I computed the longitudinal speed of sound and elastic constant C12 of 19 crystals that contain oxygen at the PET-OMat-S level with UPET, and the table below summarizes the values.

```
crystal            structure  longitudinal speed of sound (km/s)  C12 (GPa)
Ag6WSiO8                  R3                               3.129      33.19
KAlC2O6                  R-3                               6.531      34.44
Li3VO4                 I-42m                               6.728      43.73
Li2TaPO6                 R-3                               7.716      53.47
AlCuO2                  R-3m                               7.286      70.85
LiTaO3      cubic perovskite                               7.278      72.38
BaSrZr2O6              Fm-3m                               6.942      76.78
Li4NiRu3O8              R-3m                               5.400      80.92
GeSnO4                 F-43m                               6.349      84.63
SrCoNO2               P4/mmm                               5.587      86.15
BaSrMgReO6             F-43m                               5.725      90.12
KBaV2O6                Fm-3m                               7.663      96.61
Li2TiWO6                  R3                               5.042      97.06
SrMoGeO6                P312                               5.709     104.80
La2TiGaO6             P4/mmm                               6.390     107.26
GaInO3              P6_3/mmc                               6.391     132.25
AlRu2BiO6                 R3                               5.672     162.39
MoTeO6                P4/mmm                               8.625     193.32
Hf2SiSnO8              I-4m2                               5.732     209.48
```

The elastic constants C12 show no clear dependence on the longitudinal speeds of sound in this table. Of the crystals in the table, Hf2SiSnO8 has the highest elastic constant C12 (209.48 GPa) and Ag6WSiO8 the lowest (33.19 GPa). A similar longitudinal speed of sound does not imply a similar elastic constant C12, as SrCoNO2 and AlRu2BiO6 show: their longitudinal speeds of sound are 5.587 km/s and 5.672 km/s, their elastic constants C12 86.15 GPa and 162.39 GPa.